# Crystals that contain chlorine: band gaps

The table below lists band gaps for 13 crystals that contain chlorine, calculated with PBE0@PBE in GPAW 26.7.0. Crystal structures were relaxed beforehand with r2SCAN+D3(BJ). The mean atomic mass column is derived from the formula and was not calculated.

| crystal | band gap (eV) | mean atomic mass (u) |
|---|---|---|
| LiCl (I4/mmm) | 7.85 | 21.20 |
| BeCl2 (Ibam) | 8.61 | 26.64 |
| AlCl3 (C2/m) | 7.40 | 33.33 |
| TeCl4 (I4_1/amd) | 4.69 | 53.88 |
| ZnCd2Cl6 (P-3m1) | 5.76 | 55.88 |
| CdCl2 (P-4m2) | 5.03 | 61.10 |
| Zn3Bi2S2Cl8 (C2/m) | 4.39 | 64.12 |
| AuCl3 (P2_1/c) | 3.16 | 75.83 |
| BiClO (P4/nmm) | 4.27 | 86.81 |
| AuBiCl4 (Cmmm) | 2.68 | 91.29 |
| BiSCl (Pnma) | 3.17 | 92.16 |
| TaI2Cl2 (Immm) | 2.62 | 101.13 |
| HgCl (I4/mmm) | 3.96 | 118.02 |

Values of band gap range from 2.62 eV for TaI2Cl2 to 8.61 eV for BeCl2. Band gap and mean atomic mass tend to move in opposite directions: where band gap is larger, mean atomic mass is usually lower.

Compare HgCl and AuBiCl4: HgCl has the larger band gap (3.96 eV, 2.68 eV), yet its mean atomic mass of 118.02 u is higher than that of AuBiCl4, 91.29 u. Mean band gap is 3.63 eV for the 4 crystals that contain bismuth and 5.45 eV for the rest.